The 9 crystals that contain hafnium in this table are compared by band gaps. The calculations used HSEsol and were run in VASP. The structures were not relaxed with the method used here but were obtained earlier with PBEsol. The mean atomic mass is not a calculated result. It follows directly from the chemical formula.

```
crystal                band gap (eV)  mean atomic mass (u)
ZrHfTiSnO8 (C222)              4.644                    47
Hf2TiSiO8 (I-4m2)              5.461                    47
HfTiPb2O6 (R3m)                3.993                    74
HfSnO4 (P2_12_12)              4.700                    60
HfGeO4 (P2/c)                  5.249                    53
HfPtGe (half-Heusler)          1.568                   149
BaZrHfPbO6 (Pmm2)              4.586                    71
BaSrHf2O6 (P4/mmm)             5.131                    68
HfTiPb2O6 (P4mm)               3.704                    74
```

The band gap is largest for Hf2TiSiO8 (5.461 eV) and smallest for HfPtGe (1.568 eV). Sorted by band gap, the crystals fall roughly into the reverse order by mean atomic mass. A larger band gap usually comes with a lower mean atomic mass. Compare BaSrHf2O6 (band gap 5.131 eV, mean atomic mass 68 u) with ZrHfTiSnO8 (band gap 4.644 eV, mean atomic mass 47 u). The band gap is larger for BaSrHf2O6, but the mean atomic mass is higher, contrary to the tendency.